## Table of volume per atom and effective hole mass for crystals that contain antimony

The table below lists the volume per atom and effective hole mass of 7 crystals that contain antimony. All values were calculated with LDA in the unnamed plane-wave code.

```
crystal	volume per atom (Å³)	hole mass (mₑ)
GaAlSb2 (Cm)	28.0	0.115
Al6Sb3As2P (P3m1)	24.9	0.261
AlGa3SbAs3 (Pmm2)	23.5	0.084
Ga3InSbP3 (R3m)	22.7	0.338
AlGa3SbP3 (Pmm2)	21.6	0.200
Ta3SbO10 (Pmm2)	13.5	1.912
WSb2O6 (Aea2)	13.1	1.915
```

- When the crystals were compared, those with a larger volume per atom mostly had a smaller effective hole mass.
- This did not hold for GaAlSb2 and AlGa3SbAs3. The volume per atom of GaAlSb2 was larger, 28.0 Å³ against 23.5 Å³, yet its effective hole mass was larger, 0.115 mₑ against 0.084 mₑ.
- The largest volume per atom in the table was found for GaAlSb2, at 28.0 Å³, while the smallest volume per atom was that of WSb2O6, at 13.1 Å³.
- For the 4 crystals that contain aluminium, the mean volume per atom came to 24.5 Å³, compared with 16.4 Å³ for all the others.

The volumes from LDA were likely slightly too small, which would make the densities slightly too high.